The table lists the longitudinal speed of sound, Poisson's ratio, transverse speed of sound and mean nearest-neighbour distance of 6 crystals that contain tin, all calculated with r2SCAN+rVV10 in VASP 6.6.1.

| crystal | structure | longitudinal speed of sound (km/s) | Poisson's ratio | transverse speed of sound (km/s) | mean nearest-neighbour distance (Å) |
|---|---|---|---|---|---|
| Sn3Te2Se | P-3m1 | 3.779 | 0.2381 | 2.216 | 3.0881 |
| SnS2 | Fd-3m | 4.545 | 0.2317 | 2.686 | 2.5692 |
| GeSnN2 | R-3m | 6.178 | 0.2937 | 3.339 | 2.2921 |
| SnC | zinc blende | 6.238 | 0.2283 | 3.701 | 2.1824 |
| Si7Sn | I-42m | 7.483 | 0.2248 | 4.458 | 2.3783 |
| ZrSnO4 | P2_1/c | 7.602 | 0.3065 | 4.015 | 2.0672 |

Crystals with a higher longitudinal speed of sound mostly have a smaller mean nearest-neighbour distance. An exception appears between Si7Sn (longitudinal speed of sound 7.483 km/s, mean nearest-neighbour distance 2.3783 Å) and GeSnN2 (longitudinal speed of sound 6.178 km/s, mean nearest-neighbour distance 2.2921 Å). The longitudinal speed of sound is higher for Si7Sn, but its mean nearest-neighbour distance is larger. Sn3Te2Se reaches the largest mean nearest-neighbour distance in the table (3.0881 Å), while ZrSnO4 has the smallest (2.0672 Å).